Calculated values of defect formation energy and maximum shift of a host atom are given for 8 point defects in crystals that contain calcium. All calculations were carried out in SevenNet 0.13.0 at the SevenNet-0+D3(BJ) level.

| crystal | crystal structure | defect | defect formation energy (eV) | max. shift of a host atom (Å) |
|---|---|---|---|---|
| CaH2 | Pnma | F interstitial, cell of 25 atoms | -3.80 | 2.985 |
| CaCdSi2O6 | C2/c | O vacancy (site 1 of 3), cell of 39 atoms | 6.25 | 0.526 |
| Ca3SiO5 | R3m | Ca vacancy (site 1 of 3), cell of 26 atoms | 7.91 | 0.521 |
| CaCl2O4 | – | Ca vacancy, sheet, cell of 27 atoms | 7.16 | 0.371 |
| SrCaF4 | R-3m | Ca vacancy, cell of 23 atoms | 13.98 | 0.269 |
| Ca3BN3 | P4/mmm | Ca vacancy (6-fold site), cell of 27 atoms | 5.59 | 0.190 |
| Ca3SnSe4 | Pmmm | Sn-on-Se antisite (site 3 of 3), cell of 32 atoms | 2.97 | 0.096 |
| CaF2 | fluorite | H interstitial, cell of 25 atoms | 2.34 | 0.030 |

Within this set of crystals, the maximum shift of a host atom cannot be inferred from the defect formation energy, since no clear connection between the two is present. The defect formation energy ranges from -3.80 eV for the F interstitial in CaH2 to 13.98 eV for the Ca vacancy in SrCaF4. Only neutral defects are included, and their energies are taken relative to the pure elements with which atoms are exchanged.